### Densities of states near the Fermi level of crystals of four elements

What follows are the calculated densities of states near the Fermi level of 7 crystals of four elements. The method was MN15-L, and the program was VASP 6.6.1. These calculations start from structures relaxed with r2SCAN. The mean atomic mass comes from the formula alone, not from the calculations.

```
crystal            DOS within 0.2 eV of the Fermi level (states/eV per atom)  mean atomic mass (u)
AlSb3PN3 (P3m1)                                                         0.12                 58.16
AlGa3PN3 (P3m1)                                                         0.04                 38.64
TiMo2SiC4 (P3m1)                                                        0.22                 39.49
TaMo2SiC4 (P3m1)                                                        0.24                 56.12
Ba2TaRuO6 (Fm-3m)                                                       0.32                 65.27
Cu3AsSe3S (R3m)                                                         0.27                 66.82
AlIn3PN3 (P3m1)                                                         0.07                 55.55
```

Crystals with a higher density of states near the Fermi level tend to have a higher mean atomic mass as well. TiMo2SiC4 and AlSb3PN3 break the pattern. The density of states near the Fermi level of TiMo2SiC4, 0.22 states/eV per atom, is higher than the 0.12 states/eV per atom of AlSb3PN3. Even so, its mean atomic mass is lower: 39.49 u against 58.16 u. Among the crystals, 3 contain phosphorus. Their mean density of states near the Fermi level is 0.08 states/eV per atom, compared with 0.26 states/eV per atom for the others. Of all the crystals here, Ba2TaRuO6 has the highest density of states near the Fermi level, at 0.32 states/eV per atom. AlGa3PN3 has the lowest, at 0.04 states/eV per atom.